**Memo on density and mean nearest-neighbour distance of crystals of space group Amm2**

The table below lists the density and mean nearest-neighbour distance of 13 crystals of space group Amm2, which I calculated with PET-OMAD-S in UPET 0.3.1.

| crystal | density (g/cm³) | mean nearest-neighbour distance (Å) |
|---|---|---|
| Ni2Pd3PtSi3 | 10.18 | 2.359 |
| Hf3GeO8 | 9.50 | 1.947 |
| YTaPb2O6 | 8.46 | 2.049 |
| VMoSi3Ge | 6.31 | 2.567 |
| CdCu2SnTeSe3 | 5.92 | 2.471 |
| Al2GaInN4 | 5.14 | 1.932 |
| Li2TaNbO6 | 4.61 | 1.893 |
| Zn4SeS3 | 4.54 | 2.333 |
| Al3InAs4 | 4.26 | 2.477 |
| Al2In2SbP3 | 4.17 | 2.462 |
| GaAl3As4 | 4.09 | 2.457 |
| ScBP2 | 3.15 | 2.045 |
| Ga2B2SbN3 | 3.07 | 1.663 |

The density ranges from 3.07 g/cm³ for Ga2B2SbN3 to 10.18 g/cm³ for Ni2Pd3PtSi3. Comparing density with mean nearest-neighbour distance across these crystals gives no recognisable trend.